### Computed band gaps of crystals of two elements

Calculations with PBE+D3 in GPAW supplied the band gaps of the 6 crystals of two elements shown in the table. A relaxation with LDA preceded these calculations and supplied the crystal structures. The mean atomic mass is determined by the formula and is independent of the calculations.

```
crystal,structure,mean atomic mass (u),band gap (eV)
GeO2,rutile,34.9,1.89
InP,zinc blende,72.9,0.87
ZnO,wurtzite,40.7,0.84
SiO2,rutile,20.0,5.71
SiSn,R-3m,73.4,0.48
InAs,zinc blende,94.9,0.00
```

As the band gap increases, the mean atomic mass tends to decrease. InP has a larger band gap than ZnO (0.87 eV against 0.84 eV), yet its mean atomic mass is higher, at 72.9 u against 40.7 u. The mean band gap is 2.81 eV for the 3 crystals that contain oxygen and 0.45 eV for all other crystals in the table. The band gap ranges from 0.00 eV for InAs to 5.71 eV for SiO2.